# Density and mean nearest-neighbour distance of crystals of space group P6_3/mmc that contain nitrogen

For 6 crystals of space group P6_3/mmc that contain nitrogen, the table gives the density and mean nearest-neighbour distance as r2SCAN+rVV10 calculations in VASP 6.6.1 yield them. The formula alone determines the mean atomic mass, so this column is not a calculated result.

```
crystal  density (g/cm³)  mean nearest-neighbour distance (Å)  mean atomic mass (u)
Hf2AlN              10.7                               2.4038                  99.5
Nb2AlN               6.7                               2.3644                  56.7
YN                   5.0                               2.3157                  51.5
Ti2AlN               4.4                               2.2622                  34.2
ScN                  3.6                               2.1451                  29.5
BN                   2.3                               1.4441                  12.4
```

Every crystal holds the same rank in density as in mean atomic mass. At the top of the range in density stands Hf2AlN with 10.7 g/cm³. At the bottom stands BN with 2.3 g/cm³.